A look at maximum zone-centre phonon frequency without LO shift, longitudinal speed of sound and volume per atom in crystals that contain cadmium

Calculations with vdW-DF-cx, run in SIESTA 5.4.2, supplied the maximum zone-centre phonon frequency without LO shift, longitudinal speed of sound and volume per atom of the 7 crystals that contain cadmium collected in the table below. The mean atomic mass does not come from the calculations at all but simply from the composition in the formula.

```
crystal,structure,mean atomic mass (u),"max. phonon at Γ, no LO shift (cm⁻¹)",longitudinal speed of sound (km/s),volume per atom (Å³)
CsCdSb,P4/nmm,122,145.37,2.53,35.8
RbCdSb,P4/nmm,107,147.30,2.86,33.7
LiCdBi,half-Heusler,109,190.00,2.78,26.4
CdSn2Se2S,P3m1,90,206.30,4.03,24.8
CdHgSeS,P3m1,106,270.31,3.48,26.7
Cd2HgSeS2,P3m1,95,283.72,3.51,26.9
AlCdSbSe,R3m,85,337.65,4.05,29.2
```

The two properties run strictly counter to each other: read the list by longitudinal speed of sound from the top, and it matches the list by mean atomic mass read from the bottom. Taken as a group, the 4 crystals that contain selenium reach an average longitudinal speed of sound of 3.77 km/s, whereas the rest average 2.72 km/s.